Tabulated density, mean nearest-neighbour distance and formation energy of crystals of four elements

Listed below are 15 crystals of four elements together with their density, mean nearest-neighbour distance and formation energy, as calculated with rev-vdW-DF2 using Quantum ESPRESSO. The column with the mean atomic mass is derived from the formula and not from any calculation.

| crystal | structure | density (g/cm³) | mean nearest-neighbour distance (Å) | mean atomic mass (u) | formation energy (eV/atom) |
|---|---|---|---|---|---|
| TaGeSnC | P3m1 | 8.1 | 2.318 | 96.1 | 0.5912 |
| Si4Ge4PbC | R3m | 4.9 | 2.309 | 62.2 | 0.3881 |
| MoSn3Te4Se4 | P3m1 | 6.6 | 2.830 | 106.5 | -0.0960 |
| Ge2BiAsTe5 | P3m1 | 6.7 | 2.973 | 118.6 | -0.1017 |
| ReMoSn2Se8 | P3m1 | 7.0 | 2.653 | 95.9 | -0.1608 |
| SiGeBi2Te6 | P31m | 6.3 | 2.653 | 128.4 | -0.1629 |
| BiSb3Te3Se3 | R3m | 6.5 | 2.984 | 119.4 | -0.2288 |
| Ge2SbTe2I3 | Cmcm | 5.8 | 2.960 | 112.9 | -0.2835 |
| GeBi2Sb2Se7 | P-3m1 | 6.6 | 2.861 | 107.2 | -0.3102 |
| Hf2PtSn2Te10 | P3m1 | 7.6 | 2.889 | 137.7 | -0.4244 |
| Sn4TeSe2S | Pm | 5.8 | 2.762 | 99.1 | -0.4339 |
| Mo4Te3SeS4 | P3m1 | 6.4 | 2.513 | 81.2 | -0.6246 |
| ReW2MoS8 | P-6m2 | 7.0 | 2.412 | 75.5 | -0.8382 |
| Hf3Te2Se2S2 | C2/m | 7.0 | 2.649 | 112.5 | -1.3002 |
| HfAg2MoF12 | Cmmm | 4.8 | 1.972 | 44.9 | -2.5990 |

No clear trend connects the formation energy with the mean nearest-neighbour distance among these crystals.